Computed Young's modulus, Poisson's ratio and elastic constant C11 for a set of crystals of two elements

The table lists the Young's modulus, Poisson's ratio and elastic constant C11 of 9 crystals of two elements, calculated with PET-OMat-S in UPET.

| crystal | structure | Young's modulus (GPa) | Poisson's ratio | C11 (GPa) |
|---|---|---|---|---|
| Si3N4 | Fd-3m | 586 | 0.1768 | 525.0 |
| NiRu | P4/mmm | 282 | 0.3075 | 356.2 |
| Mn3Fe13 | P4/mmm | 210 | 0.2679 | 224.9 |
| FePd | R-3m | 165 | 0.3267 | 241.2 |
| Cu7Au | Fm-3m | 118 | 0.3625 | 173.4 |
| Ti3Mo5 | Im-3m | 38 | 0.4656 | 250.8 |
| Ni2Bi3 | P-3m1 | 27 | 0.4266 | 82.0 |
| Ga7Mo | Fm-3m | 21 | 0.4604 | 120.5 |
| SnSe2 | I-42d | 14 | 0.2181 | 16.1 |

Of the crystals listed, Si3N4 has the highest elastic constant C11 (525.0 GPa) and SnSe2 the lowest (16.1 GPa). The table shows a broad positive relation between elastic constant C11 and Young's modulus: a higher elastic constant C11 usually accompanies a higher Young's modulus. The trend does not hold for Ti3Mo5 relative to Mn3Fe13: elastic constant C11 250.8 GPa against 224.9 GPa, Young's modulus 38 GPa against 210 GPa. The crystal with the higher elastic constant C11 thus has the lower Young's modulus.